Calculated lattice parameter a and minimum direct gap of crystals with the cubic perovskite structure

For 14 crystals with the cubic perovskite structure, the lattice parameter a and minimum direct gap were calculated with CP2K 2026.2 at the PBEsol level. The results are given in the table. Unlike the other quantities, the mean atomic mass follows from the composition alone and was not obtained from the calculations.

\begin{tabular}{lrrr}
\hline
crystal & a (Å) & minimum direct gap (eV) & mean atomic mass (u) \\
\hline
LiSrH3 & 3.7576 & 2.669 & 19.5 \\
BaLiH3 & 3.9538 & 2.412 & 29.5 \\
SrSiO3 & 3.6780 & 3.224 & 32.7 \\
YAlO3 & 3.6896 & 3.403 & 32.8 \\
CaZrO3 & 4.1178 & 3.563 & 35.9 \\
RbCaF3 & 4.4572 & 6.560 & 36.5 \\
BaLiF3 & 3.9942 & 6.567 & 40.3 \\
RbZnF3 & 4.1228 & 4.952 & 41.6 \\
CsCaF3 & 4.5175 & 6.976 & 46.0 \\
BaTiO3 & 3.9971 & 1.839 & 46.6 \\
HfPbO3 & 4.1146 & 2.371 & 86.7 \\
RbCdBr3 & 5.5051 & 1.064 & 87.5 \\
CsSnBr3 & 5.8392 & 0.337 & 98.3 \\
CsSnI3 & 6.2392 & 0.245 & 126.5 \\
\hline
\end{tabular}

Where the mean atomic mass is higher, the lattice parameter a is mostly larger too. BaTiO3 goes against this: its mean atomic mass is higher than that of RbCaF3 (46.6 u against 36.5 u), yet its lattice parameter a is smaller (3.9971 Å against 4.4572 Å). For SrSiO3 relative to LiSrH3, too, the tendency is not observed. With 32.7 u against 19.5 u, the mean atomic mass of SrSiO3 is higher, whereas its lattice parameter a of 3.6780 Å is smaller than the value of 3.7576 Å found for LiSrH3. For HfPbO3 and RbCdBr3, the mean atomic mass is nearly identical (86.7 u and 87.5 u), but the lattice parameter a differs markedly (4.1146 Å and 5.5051 Å).